# A table of density and mean nearest-neighbour distance for crystals of space group P4/mmm

We calculated the density and mean nearest-neighbour distance of 19 crystals of space group P4/mmm with PET-OMat-S, using UPET. The results are shown in the table below. Unlike the other columns, the mean atomic mass needs no calculation of this kind. We can work it out from the formula alone.

| crystal | density (g/cm³) | mean nearest-neighbour distance (Å) | mean atomic mass (u) |
|---|---|---|---|
| SrMg | 2.549 | 3.617 | 55.96 |
| PbBi | 10.755 | 3.568 | 208.09 |
| CdPb3Te4 | 7.615 | 3.148 | 155.55 |
| InCu | 8.412 | 2.869 | 89.18 |
| InTlSeS | 6.950 | 2.865 | 107.56 |
| Mg2AgPd | 6.271 | 2.797 | 65.72 |
| GaPt6Sn | 17.613 | 2.790 | 169.86 |
| TiAl6Mo | 4.120 | 2.696 | 38.21 |
| BaRu2Sb2S | 7.263 | 2.644 | 102.51 |
| MnFePt2 | 16.086 | 2.631 | 125.24 |
| CdPt5As | 16.430 | 2.628 | 166.10 |
| NbGa2Ni9 | 8.978 | 2.526 | 63.38 |
| CaCdF4 | 4.546 | 2.383 | 38.08 |
| Ba2ZrSnO6 | 6.450 | 2.271 | 58.06 |
| KCoF3 | 3.677 | 2.231 | 31.01 |
| CsYSn2O6 | 6.561 | 2.217 | 55.52 |
| Sr2NbGaO6 | 5.545 | 2.131 | 43.39 |
| Cr2CN | 6.203 | 2.052 | 32.50 |
| Mn2GaNiN | 7.638 | 2.046 | 50.46 |

In this table, a higher density mostly comes with a higher mean atomic mass. We should read this as a tendency, since not every pair of crystals follows it. One exception is given by Cr2CN and SrMg, with values of density of 6.203 g/cm³ and 2.549 g/cm³ and values of mean atomic mass of 32.50 u and 55.96 u. Here the crystal with the higher density, Cr2CN, has the lower mean atomic mass. Why is SrMg the less dense of the two, even though its atoms are heavier? The answer is the room they take up. The volume per atom is 36.5 Å³ for SrMg, against 8.7 Å³ for Cr2CN. Density is the mean atomic mass divided by the volume per atom, so the extra room more than makes up for the heavier atoms. A second exception appears when we compare Mn2GaNiN with Mg2AgPd. The density of Mn2GaNiN is 7.638 g/cm³, against 6.271 g/cm³ for Mg2AgPd, yet its mean atomic mass of 50.46 u is lower than the 65.72 u of Mg2AgPd. Although the atoms in Mg2AgPd are heavier than those in Mn2GaNiN, Mg2AgPd is still the less dense of the two. This follows from density being the mean atomic mass divided by the volume per atom: in Mg2AgPd each atom takes up 17.4 Å³, compared with 11.0 Å³. The density spans a range from 2.549 g/cm³ for SrMg up to 17.613 g/cm³ for GaPt6Sn. These are the lowest and highest values in the table. It helps to compare groups. Among the 3 crystals that contain platinum, the density averages 16.710 g/cm³, whereas the remaining crystals average 6.471 g/cm³.